The numbers below are calculated, not measured: effective electron mass and Poisson's ratio for 11 crystals of four elements, obtained with PBE in the unnamed code.

```
crystal     structure  electron mass (mₑ)  Poisson's ratio
SiGe2SnO8          Pm               0.237            0.258
YAlIn2N4         Cmmm               0.098            0.278
Mg4Si3SnN8        R3m               0.221            0.282
CaHf2PbO6      P4/mmm               0.630            0.283
Ba2SbPO6        Fm-3m               0.377            0.290
Lu2ScAlO6       P-6m2               0.879            0.300
HfCd2SnO6          R3               0.254            0.303
MgZn2CdTe4      P-4m2               0.095            0.311
MgZnSn4O10       Amm2               0.236            0.320
Mg2ZnCdO4          Cm               0.239            0.353
ZnGaTlO4          R3m               0.111            0.354
```

The highest Poisson's ratio in the table belongs to ZnGaTlO4 (0.354). The lowest belongs to SiGe2SnO8 (0.258). If you compare the Poisson's ratio column with the effective electron mass column, there is no clear pattern between them in this set.